The density of states near the Fermi level, change in volume per atom and distance to the site's neighbours in the following table were computed in VASP with r2SCAN, for 14 point defects in crystals that contain copper.

```
crystal	crystal structure	defect	DOS within 0.4 eV of the Fermi level (states/eV per atom)	change in volume (%)	mean distance to neighbours (Å)
LaCu5	P6/mmm	25% Hf	0.57	-3.6	3.06
Al7CuRu8	I4/mmm	Zn-doped, cell of 32 atoms	0.82	0.1	2.59
Al6CuPt	P4/mmm	Ga-doped, cell of 32 atoms	0.34	0.2	2.85
ZrCuSiP	P4/nmm	Zn-doped, cell of 32 atoms	0.21	0.7	2.49
CoCuSn2	P-3m1	11.1% Zn	0.58	1.4	2.70
Al2CuRu	P4/mmm	Cd-doped, cell of 32 atoms	0.36	1.6	2.66
Al3Cu2	P-3m1	Au-doped, cell of 30 atoms	0.23	1.8	2.70
MgAl2Cu	Cmcm	25% Li	0.26	1.9	2.65
Cu3Sn	P6_3/mmc	25% Pb	0.28	2.1	2.79
Al4CuPt	I422	Sn-doped, cell of 24 atoms	0.33	2.2	3.05
AlCu	NiAs type	12.5% Au	0.22	3.4	2.71
Cu	fcc	12.5% V	0.47	5.2	2.57
LaCuO3	R-3c	25% Cd	0.27	6.3	2.15
NaCu4S4	P-3m1	25% Cl	0.73	11.4	2.64
```

The change in volume per atom does not follow the density of states near the Fermi level in any obvious pattern here. The lowest density of states near the Fermi level belongs to Zn-doped ZrCuSiP, at 0.21 states/eV per atom. The highest belongs to Zn-doped Al7CuRu8, at 0.82 states/eV per atom.